**Calculated electron affinity, ionisation energy and band gap of films that contain oxygen**

The following table gives calculated values of the electron affinity, ionisation energy and band gap for 11 films that contain oxygen. All calculations were carried out with PBEsol in GPAW. Before these calculations, the structures had been relaxed with a different method, HSE06.

```
crystal,crystal structure,film,electron affinity (eV),ionisation energy (eV),band gap (eV)
TiO2(101),I4_1/amd,10.5 Å,5.07,7.538,2.47
TaGaO4(010),P2/c,11.2 Å,4.50,7.506,3.00
ZrGe2O6(10-10),P-31m,12.7 Å,4.37,7.120,2.75
GaHO2(010),Pnma,7.4 Å,4.07,6.664,2.59
HfGeO4(101),I4_1/a,8.8 Å,2.91,6.203,3.29
TeO2(100),P4_12_12,12.1 Å,2.44,5.307,2.86
SrTa2O6(11-20),P-31m,5.3 Å,2.37,6.617,4.25
HfO2(110),P2_1/c,10.8 Å,2.14,6.032,3.89
YTaO4(110),C2/c,9.5 Å,1.66,5.355,3.70
Li2O(311),antifluorite,9.7 Å,1.27,4.157,2.89
BeO(101),P4_2/mnm,9.3 Å,0.94,6.981,6.04
```

The largest band gap in the table was that of BeO(101), 6.04 eV, and the smallest was that of TiO2(101), 2.47 eV. In most cases, a crystal with a larger band gap than another had a smaller electron affinity. An exception was found in SrTa2O6(11-20) and Li2O(311). Although the band gap was larger for SrTa2O6(11-20) (4.25 eV) than for Li2O(311) (2.89 eV), the electron affinity of SrTa2O6(11-20) was larger: 2.37 eV against 1.27 eV. A further exception was TaGaO4(010). Its band gap (3.00 eV) was larger than that of GaHO2(010) (2.59 eV), yet its electron affinity (4.50 eV) was larger than the 4.07 eV found for GaHO2(010).